The table below lists the Poisson's ratio, density, longitudinal speed of sound and Debye temperature of 13 crystals of space group Pm-3m that contain fluorine. All values were calculated with PET-OMAD-S in UPET 0.3.1.

| crystal | Poisson's ratio | density (g/cm³) | longitudinal speed of sound (km/s) | elastic Debye temperature (K) |
|---|---|---|---|---|
| BaCd3F8 | 0.3999 | 5.974 | 4.461 | 251.78 |
| BaPb3F8 | 0.3799 | 7.122 | 3.769 | 213.96 |
| CdPb3F8 | 0.3740 | 7.673 | 3.795 | 227.00 |
| CaCd3F8 | 0.3622 | 5.585 | 5.069 | 334.99 |
| BaSr3F8 | 0.2994 | 4.554 | 4.868 | 338.36 |
| Cs3KF4 | 0.2933 | 4.298 | 3.055 | 188.22 |
| CsLi3F4 | 0.2890 | 2.922 | 4.728 | 337.20 |
| Cs3LiF4 | 0.2889 | 4.196 | 3.192 | 200.70 |
| Rb3KF4 | 0.2842 | 3.606 | 3.722 | 244.36 |
| CsRb3F4 | 0.2838 | 4.144 | 3.285 | 209.73 |
| RbK3F4 | 0.2811 | 2.939 | 4.291 | 290.91 |
| K4Cl3F | 0.2683 | 2.073 | 4.114 | 251.95 |
| Na4IF3 | 0.2609 | 2.869 | 4.190 | 290.75 |

Of the crystals in the table, CdPb3F8 has the highest density, at 7.673 g/cm³, and K4Cl3F has the lowest, at 2.073 g/cm³. As a general tendency, the Poisson's ratio and the density rise together: crystals whose Poisson's ratio is higher usually have a higher density. This does not hold for CsLi3F4 and CsRb3F4. Although CsLi3F4 has the higher Poisson's ratio of the two (0.2890 against 0.2838), its density is lower, at 2.922 g/cm³ against 4.144 g/cm³. The comparison of BaCd3F8 with CdPb3F8 gives a further exception. Although BaCd3F8 reaches a higher Poisson's ratio of 0.3999, compared with 0.3740 for CdPb3F8, its density (5.974 g/cm³) is lower than that of CdPb3F8 (7.673 g/cm³). Among the crystals, 3 contain cadmium. Their mean density is 6.411 g/cm³, compared with 3.872 g/cm³ for the remaining ones.